Calculated band gaps for crystals that contain gallium

Below you'll find band gaps for 12 crystals that contain gallium. These are calculated values. I used VASP with mBJ. I didn't relax the structures with the method used here. They had been relaxed with PBE beforehand. The mean atomic mass follows from the formula alone. The calculations don't give it.

```
crystal      structure  band gap (eV)  mean atomic mass (u)
AlGaO3             R32            5.6                 28.94
GaAlN2          Pmc2_1            4.0                 31.18
Al2GaInAsP3       Ima2            2.0                 50.79
LiGaO2            Cmmm            5.0                 27.17
Sc4GaInN6         Pmmn            2.0                 37.37
ScAlGaN3          I4mm            1.8                 30.61
AlGaCu2O4        P-3m1            1.5                 35.97
Ga3InAs4         P-43m            0.8                 77.96
GaBO3             R-3c            5.8                 25.71
GaBSbN3           P3m1            0.0                 40.72
ZnGa2O4         spinel            4.3                 38.40
AgGaS2             R3m            1.9                 60.43
```

GaBO3 has the largest band gap, at 5.8 eV. GaBSbN3 has the smallest, at 0.0 eV. Mean atomic mass and band gap tend to go opposite ways. Where the mean atomic mass is higher, the band gap is usually smaller.

ScAlGaN3 and ZnGa2O4 are a counterexample. With 38.40 u against 30.61 u, ZnGa2O4 has the higher mean atomic mass. But its band gap is larger: 4.3 eV, against 1.8 eV for ScAlGaN3. Group the crystals by whether they contain oxygen. The 5 that do have a mean band gap of 4.4 eV. The others come to 1.8 eV.